The table holds calculated density and volume per atom. It covers 9 crystals with the bcc structure. The calculations used RPBE in the unnamed plane-wave code.

```
crystal  density (g/cm³)  volume per atom (Å³)
Sr                  2.51                  57.9
Bi                 10.67                  32.5
Te                  7.24                  29.3
Sn                  6.94                  28.4
As                  6.40                  19.4
Ta                 16.17                  18.6
Nb                  8.33                  18.5
Ru                 11.59                  14.5
Be                  1.86                   8.0
```

Sorting by volume per atom gives no clear order in the density. For any crystal, density equals mean atomic mass over volume per atom. In u and Å³, the conversion factor to g/cm³ is 1.6605.